### Magnesium vacancies, maximum gap near the Fermi level and defect formation energy

This table holds the calculated maximum gap near the Fermi level and defect formation energy of 11 magnesium vacancies. The calculations were done in VASP 6.6.1 at the PBE level.

```
crystal     crystal structure                                                                 defect  max. gap near the Fermi level (eV)  defect formation energy (eV)
MgF2                 P4_2/mnm  Mg vacancy, +1.5% biaxial strain in the (001) plane, cell of 23 atoms                                 7.1                         12.61
MgZnGe2O6                  R3                                           Mg vacancy, cell of 39 atoms                                 2.7                          8.74
Mg2TiGeO6                  R3                             Mg vacancy (site 2 of 2), cell of 39 atoms                                 2.9                          8.56
Mg2TiSiO6                  R3                             Mg vacancy (site 2 of 2), cell of 39 atoms                                 3.2                          8.23
Mg2Zn2CdO5                R3m                             Mg vacancy (site 1 of 2), cell of 29 atoms                                 0.7                          8.20
Mg2SiGeO6                  Cm                             Mg vacancy (6-fold site), cell of 29 atoms                                 2.9                          7.96
Mg8SeS7                  P3m1                             Mg vacancy (site 7 of 8), cell of 47 atoms                                 2.8                          6.02
MgPbC2N4                 C2/m                                           Mg vacancy, cell of 31 atoms                                 1.2                          5.35
Mg4CdSe5                  R3m                             Mg vacancy (site 3 of 4), cell of 29 atoms                                 1.6                          5.08
MgNiO2                   R-3m                                           Mg vacancy, cell of 27 atoms                                 0.6                          4.69
Mg6BiSbAs2               Fmm2                            Mg vacancy (10-fold site), cell of 29 atoms                                 0.3                          1.03
```

In most cases, the crystal with the larger maximum gap near the Fermi level also has the higher defect formation energy. The Mg vacancy in Mg2SiGeO6 and the Mg vacancy in MgZnGe2O6 go against this tendency. With a maximum gap near the Fermi level of 2.9 eV, the Mg vacancy in Mg2SiGeO6 is above the Mg vacancy in MgZnGe2O6 (2.7 eV), while the defect formation energy of the Mg vacancy in Mg2SiGeO6, 7.96 eV, is lower than that of the Mg vacancy in MgZnGe2O6, 8.74 eV. These are neutral defects. Their energies are calculated for atoms exchanged with the pure elements.